Calculated with PBEsol in CP2K 2026.2, the ionisation energy and band gap of 9 films with (11-20) faces are collected in the table below. The crystal structures were relaxed beforehand with LDA.

```
crystal            crystal structure   film  ionisation energy (eV)  band gap (eV)
Al3GaAsP3(11-20)                 R3m  5.8 Å                     5.5          0.273
Pb3TeSeS(11-20)                 P3m1  6.4 Å                     4.3          0.373
InBP2(11-20)                     R3m  7.2 Å                     5.1          0.542
YScAlN3(11-20)                  P3m1  4.7 Å                     3.4          0.584
Al2Ga2As3P(11-20)                R3m  9.8 Å                     5.1          0.673
AlGa4P5(11-20)                   R3m  7.6 Å                     5.5          1.108
InGaZnO4(11-20)                  R3m  4.9 Å                     5.8          1.122
LiNbO3(11-20)                    R3c  7.6 Å                     7.3          2.682
Sr2CaF6(11-20)                 P-3m1  7.9 Å                     6.6          5.914
```

Where the ionisation energy is higher, the band gap is usually larger too. Compare Al3GaAsP3(11-20) with YScAlN3(11-20): the ionisation energy is 5.5 eV against 3.4 eV, while the band gap is 0.273 eV against 0.584 eV, so Al3GaAsP3(11-20) has the smaller band gap despite the higher ionisation energy. The ionisation energy ranges from 3.4 eV for YScAlN3(11-20) to 7.3 eV for LiNbO3(11-20).